Results for point defects in crystals that contain lanthanum: gap between filled and empty levels and outward shift of the neighbours

We calculate the gap between filled and empty levels and outward shift of the neighbours of 10 point defects in crystals that contain lanthanum with PBE, using the unnamed code, and collect the values in the table below.

```
crystal,crystal structure,defect,gap between filled and empty levels (eV),mean outward shift of neighbours (Å)
LaYTa2O8,C2,"Y-on-Ta antisite (site 1 of 2), cell of 24 atoms",0.000,0.27
LaSc2GaO6,R3,"Sc vacancy (site 2 of 2), cell of 39 atoms",0.000,0.28
LaGd3O6,Pm,"Gd vacancy (site 2 of 3), cell of 29 atoms",0.000,0.27
LaCuO2,R-3m,"Cu vacancy, −1.5% biaxial strain in the (0001) plane, cell of 27 atoms",0.000,0.17
LaSc3N4,Cmmm,"N vacancy (next to 2 La and 4 Sc), cell of 31 atoms",0.000,0.11
LaAgO2,P6_3/mmc,"La-on-Ag antisite, cell of 32 atoms",0.155,0.12
La2AlFeO6,R-3,"Al vacancy, cell of 39 atoms",0.326,0.21
LaHf2AgO6,Pmn2_1,"Hf vacancy, cell of 39 atoms",0.337,0.15
La2O3,P-3m1,"O vacancy (4-fold site), cell of 29 atoms",0.529,0.08
La2Lu2Y2O9,P3m1,"Lu-on-Y antisite (site 1 of 2), cell of 45 atoms",3.501,-0.05
```

The table shows a general tendency for the gap between filled and empty levels to decrease as the outward shift of the neighbours increases, although not in every case. An exception is the Al vacancy in La2AlFeO6: its outward shift of the neighbours of 0.21 Å is larger than that of the N vacancy in LaSc3N4 (0.11 Å), while its gap between filled and empty levels of 0.326 eV is larger than that of the N vacancy in LaSc3N4 (0.000 eV).